We calculated the density of states near the Fermi level and maximum atomic spin moment for 12 films with (100) faces with PBEsol in VASP 6.6.1, and the results are listed below.

```
crystal            crystal structure                    film  DOS within 0.2 eV of the Fermi level (states/eV per atom)  max. spin moment of an atom (μB)
TlFeNiS2(100)                  I-4m2                   5.5 Å                                                      0.531                             0.449
LaCoAgGe2(100)                 I-4m2                   4.2 Å                                                      0.731                             0.000
Al4Co3Ni2Ru3(100)               P2/m                   6.1 Å                                                      1.153                             1.171
CoCu4(100)                         –  7 Å, Cu at the surface                                                      0.873                             1.524
MnGaNi2(100)                  I4/mmm                   5.6 Å                                                      0.676                             3.830
Mn3FeAs2(100)                      –  7 Å, Fe at the surface                                                      0.848                             3.295
Ni4Pd(100)                      C2/m                   3.6 Å                                                      2.044                             0.809
CoNiCu2(100)                   I-4m2                   3.5 Å                                                      1.091                             1.673
Co3Pd(100)                      Imm2                   5.1 Å                                                      1.266                             1.927
YMnAl(100)                    P4/nmm                   6.3 Å                                                      0.786                             2.498
FeNi(100)                         C2                   8.1 Å                                                      0.921                             2.787
Mn2AlB2(100)                    Cmmm                  10.1 Å                                                      0.593                             2.557
```

Knowing the density of states near the Fermi level of a crystal here does not tell you much about its maximum atomic spin moment. We can split the table into two groups: 4 crystals that contain manganese, with a mean maximum atomic spin moment of 3.045 μB, and the rest, with a mean of 1.292 μB.